The table lists the mean nearest-neighbour distance and work function of 9 single layers, calculated with LDA in VASP 6.6.1.

\begin{tabular}{lrr}
\hline
crystal & mean nearest-neighbour distance (Å) & work function (eV) \\
\hline
TaIN & 2.32 & 3.781 \\
TiSeS & 2.42 & 5.632 \\
TaNbSe2S2 & 2.49 & 5.197 \\
MnPTe3 & 2.49 & 4.569 \\
MoSe2 & 2.51 & 5.254 \\
Nb4TeSe4S3 & 2.51 & 5.153 \\
TaMoSe4 & 2.53 & 5.673 \\
Nb3Br8 & 2.59 & 4.541 \\
NbTe2 & 2.77 & 5.253 \\
\hline
\end{tabular}

The work function is largest for TaMoSe4, at 5.673 eV, and smallest for TaIN, at 3.781 eV. The work function does not follow the mean nearest-neighbour distance in any clear way here. Averaged over the 5 crystals that contain selenium, the work function is 5.382 eV. For the rest it is 4.536 eV.